Point defects in crystals that contain niobium: distance to the site's neighbours and density of states near the Fermi level

The table lists the distance to the site's neighbours and density of states near the Fermi level of 8 point defects in crystals that contain niobium. All values were calculated with r2SCAN in the unnamed plane-wave code.

| crystal | crystal structure | defect | mean distance to neighbours (Å) | DOS within 0.4 eV of the Fermi level (states/eV per atom) |
|---|---|---|---|---|
| TiNb2MoSi8 | C222 | 6.25% Bi | 2.952 | 0.36 |
| Nb3Sb | Pm-3n | As-doped, cell of 32 atoms | 2.897 | 0.66 |
| NbCr2 | cubic Laves | Fe-doped, cell of 24 atoms | 2.442 | 1.11 |
| TaNbN2 | P-6m2 | V-doped, cell of 36 atoms | 2.176 | 0.17 |
| Nb4O5 | P4_2/nmc | 10% N | 2.121 | 0.35 |
| NbN | WC type | 12.5% Zn | 2.274 | 0.40 |
| Ta6NbC7 | Immm | 8.33% Hf | 2.265 | 0.30 |
| TaNbC2 | R-3m | Mo-doped, cell of 28 atoms | 2.259 | 0.30 |

The density of states near the Fermi level of Fe-doped NbCr2 is the highest in this set, at 1.11 states/eV per atom. At the other end, V-doped TaNbN2 has a density of states near the Fermi level of 0.17 states/eV per atom. In this table, distance to the site's neighbours and density of states near the Fermi level mostly rise together. A few crystals may depart from this. An example against the trend is TiNb2MoSi8 with 6.25% Bi. Its distance to the site's neighbours of 2.952 Å exceeds the 2.442 Å of Fe-doped NbCr2. Its density of states near the Fermi level of 0.36 states/eV per atom is nonetheless lower than that of Fe-doped NbCr2, which is 1.11 states/eV per atom.